Calculated transverse speed of sound and Young's modulus for crystals of space group Pmm2 that contain ruthenium

The following table gives transverse speed of sound and Young's modulus for 18 crystals of space group Pmm2 that contain ruthenium, as calculated by UPET at the PET-OMat-S level. The mean atomic mass listed for each crystal follows directly from its formula.

```
crystal      transverse speed of sound (km/s)  Young's modulus (GPa)  mean atomic mass (u)
Ag2AuRu                                  1.85                    119                128.44
CuAuPtRu                                 1.88                    149                139.17
TiAlRu6                                  2.29                    146                 85.16
Ni3Pd2PtRu2                              2.61                    220                 98.27
RuMoSiGe                                 2.63                    166                 74.43
Al3Ni3Ru2                                2.83                    164                 57.40
NiCuIrRu                                 2.87                    285                103.88
Al4Ni2IrRu                               2.88                    185                 64.83
Co2Ni3PdRu2                              2.92                    226                 75.31
Nb3Al3Ru2                                2.95                    171                 70.23
NiPdPtRu3                                3.01                    310                110.57
NiIrRu2                                  3.02                    336                113.26
Co6PdRu                                  3.12                    243                 70.14
CuRu3                                    3.15                    294                 91.69
MnFeNi5Ru                                3.18                    235                 63.16
Nb3Co2NiRu6                              3.19                    280                 88.47
TiNi3Ru3W                                3.21                    300                 88.87
Co3Ni2Ru3                                3.39                    304                 74.67
```

- The largest value of transverse speed of sound belongs to Co3Ni2Ru3 (3.39 km/s), the smallest to Ag2AuRu (1.85 km/s).
- The data show a general tendency for transverse speed of sound to increase as Young's modulus increases.
- One exception: Young's modulus is 310 GPa for NiPdPtRu3 and 280 GPa for Nb3Co2NiRu6, while transverse speed of sound is 3.01 km/s for NiPdPtRu3 and 3.19 km/s for Nb3Co2NiRu6, so the transverse speed of sound of NiPdPtRu3 is lower despite its higher Young's modulus.
- For the 11 entries that contain nickel, the mean transverse speed of sound is 3.01 km/s. It is 2.55 km/s for all other entries.